**Results for crystals of space group I4_1/amd: mean nearest-neighbour distance, density and maximum atomic spin moment**

Calculations with PBEsol in VASP were made for 6 crystals of space group I4_1/amd, and the mean nearest-neighbour distance, density and maximum atomic spin moment obtained from them are listed below. The mean atomic mass was derived from the formula of each crystal rather than from the calculations.

| crystal | mean nearest-neighbour distance (Å) | density (g/cm³) | mean atomic mass (u) | max. spin moment of an atom (μB) |
|---|---|---|---|---|
| FePt | 2.646 | 15.495 | 125.5 | 2.8 |
| NiAg | 2.660 | 10.278 | 83.3 | 0.2 |
| CdNi2O4 | 1.966 | 6.470 | 42.0 | 0.7 |
| PrO2 | 2.218 | 5.527 | 57.6 | 1.1 |
| Cu2SiO4 | 1.728 | 4.903 | 31.3 | 0.6 |
| Fe2AsO5 | 1.835 | 4.588 | 33.3 | 3.7 |

The largest mean nearest-neighbour distance in the table was that of NiAg, 2.660 Å, and the smallest was that of Cu2SiO4, 1.728 Å. Crystals with a higher mean atomic mass tended to have a larger mean nearest-neighbour distance as well. This did not hold for FePt and NiAg. The mean atomic mass of FePt was higher (125.5 u against 83.3 u), while its mean nearest-neighbour distance was smaller (2.646 Å against 2.660 Å).